# Calculated values: electron affinity and mean nearest-neighbour distance of films that contain chlorine

The table lists the calculated electron affinity and mean nearest-neighbour distance of 12 films that contain chlorine, obtained with PBEsol in Quantum ESPRESSO.

\begin{tabular}{lrrrr}
\hline
crystal & crystal structure & film & electron affinity (eV) & mean nearest-neighbour distance (Å) \\
\hline
CsCl(110) & rock salt & 14.6 Å & 1.19 & 3.358 \\
KCl(001) & rock salt & 12.4 Å & 1.22 & 3.101 \\
RbKCl2(11-20) & R-3m & 6.8 Å & 1.46 & 3.109 \\
Na5BrCl4(11-20) & R-3m & 6.0 Å & 2.05 & 2.772 \\
Na3YCl6(11-20) & R-3 & 3.5 Å & 2.18 & 2.636 \\
CsSrCl3(110) & Cmcm & 4.1 Å & 2.20 & 2.864 \\
SrCaPCl(110) & P4/mmm & 6.1 Å & 2.58 & 2.848 \\
CsCrCl3(100) & C2/m & 18.6 Å & 2.92 & 2.601 \\
AgCl(10-10) & wurtzite & 3.6 Å & 3.79 & 2.456 \\
Cu5Cl3F2(110) & – & 9 Å, F at the surface & 4.14 & 2.098 \\
Si3Cl(111) & – & 9 Å, H-capped, Cl at the surface & 4.85 & 2.208 \\
MnZnCl2F2(100) & Cmmm & 10.2 Å & 5.18 & 2.139 \\
\hline
\end{tabular}

As a tendency, a smaller electron affinity is found together with a larger mean nearest-neighbour distance. CsSrCl3(110) runs against this tendency: its mean nearest-neighbour distance is larger than that of Na5BrCl4(11-20) (2.864 Å vs. 2.772 Å), but its electron affinity is larger (2.20 eV vs. 2.05 eV). SrCaPCl(110) is a further exception: its mean nearest-neighbour distance is larger than that of Na3YCl6(11-20) (2.848 Å vs. 2.636 Å), yet its electron affinity is larger than that of Na3YCl6(11-20) (2.58 eV vs. 2.18 eV).